### A comparison of lattice parameter c, formation energy and minimum direct gap across crystals with the wurtzite structure

This table collects calculated lattice parameter c, formation energy and minimum direct gap for 8 crystals with the wurtzite structure. The calculations were carried out in VASP with revTPSS.

| crystal | c (Å) | formation energy (eV/atom) | minimum direct gap (eV) |
|---|---|---|---|
| SiC | 5.049 | -0.365 | 3.902 |
| MgSe | 6.817 | -1.323 | 2.895 |
| BAs | 5.574 | -0.002 | 2.149 |
| GaN | 5.201 | -0.495 | 1.721 |
| CdS | 6.780 | -0.569 | 1.295 |
| CdTe | 7.578 | -0.358 | 0.941 |
| CdSe | 7.083 | -0.549 | 0.807 |
| SiSn | 6.975 | 0.165 | 0.188 |

On the whole, crystals with a larger lattice parameter c have a smaller minimum direct gap, although the pattern is not perfect. MgSe goes against this. Its lattice parameter c is larger than that of GaN (6.817 Å against 5.201 Å), yet its minimum direct gap is larger (2.895 eV against 1.721 eV).